Computed densities of states near the Fermi level for crystals that contain nickel

In the following table, 7 crystals that contain nickel are compared by their densities of states near the Fermi level, as calculated with BLYP in Quantum ESPRESSO 7.5. The calculations start from structures previously relaxed with PBEsol. The chemical formula fixes the mean atomic mass, so this quantity requires no calculation.

```
crystal    structure  DOS within 0.2 eV of the Fermi level (states/eV per atom)  mean atomic mass (u)
La2Ni2I        P-6m2                                                       0.90                   104
NiPdGe2       Pmn2_1                                                       0.31                    78
Fe3NiCuPt         Pm                                                       0.86                    81
Al3NiRhIr       P4mm                                                       0.42                    72
NiHgO2          R-3m                                                       0.52                    73
Ni2SiGe       Pmc2_1                                                       0.28                    55
Zn3Ni2Cu      P4/mmm                                                       0.35                    63
```

There is a general tendency for the density of states near the Fermi level to be higher when the mean atomic mass is higher. Compared with Al3NiRhIr, NiPdGe2 has a higher mean atomic mass (78 u versus 72 u) but a lower density of states near the Fermi level (0.31 states/eV per atom versus 0.42 states/eV per atom), contrary to the general pattern. Among these crystals, La2Ni2I shows the highest density of states near the Fermi level (0.90 states/eV per atom), while Ni2SiGe shows the lowest (0.28 states/eV per atom).